# Surface energy and density of states near the Fermi level of films that contain tantalum

The following data cover 14 films that contain tantalum. For each crystal they give the surface energy and density of states near the Fermi level, calculated with PBEsol in Quantum ESPRESSO.

\begin{tabular}{lrrrr}
\hline
crystal & crystal structure & film & surface energy (J/m²) & DOS within 0.2 eV of the Fermi level (states/eV per atom) \\
\hline
TaNb2N3(010) & Cm & 5.9 Å & 3.24 & 0.61 \\
TaMoN(100) & P4/nmm & 6.1 Å & 3.44 & 0.69 \\
ZrTaCN(110) & P4/mmm & 4.5 Å & 1.85 & 0.47 \\
TaMoC2(11-20) & P-6m2 & 8.9 Å & 3.31 & 0.55 \\
TaWSi4(100) & Cmmm & 6.9 Å & 2.49 & 0.72 \\
TiTa2Si6(001) & C222 & 6.6 Å & 2.63 & 0.95 \\
ScTaGe4(110) & F222 & 4.4 Å & 1.28 & 0.62 \\
ScTaC2(11-20) & R-3m & 6.3 Å & 3.31 & 0.20 \\
TaVRu2(110) & P4/mmm & 6.2 Å & 2.93 & 1.03 \\
TaNbW2Si8(010) & Cmm2 & 8.0 Å & 2.41 & 0.51 \\
TaSi2(0001) & P6\_422 & 4.4 Å & 2.43 & 0.61 \\
TaWGe4(100) & Cmmm & 4.7 Å & 1.78 & 0.78 \\
ScTaB2(100) & Pmn2\_1 & 9.4 Å & 2.90 & 0.55 \\
Ta2NbN3(010) & Amm2 & 5.9 Å & 3.31 & 0.57 \\
\hline
\end{tabular}

- Within this table, the surface energy and the density of states near the Fermi level show no evident correlation.
- The mean density of states near the Fermi level is 0.41 states/eV per atom over the 3 crystals that contain carbon. Over all other crystals it is 0.69 states/eV per atom.
- The surface energy is almost identical for TaVRu2(110) (2.93 J/m²) and ScTaB2(100) (2.90 J/m²). The density of states near the Fermi level, by contrast, is 1.03 states/eV per atom for TaVRu2(110) and 0.55 states/eV per atom for ScTaB2(100).
- The density of states near the Fermi level ranges from 0.20 states/eV per atom for ScTaC2(11-20) to 1.03 states/eV per atom for TaVRu2(110).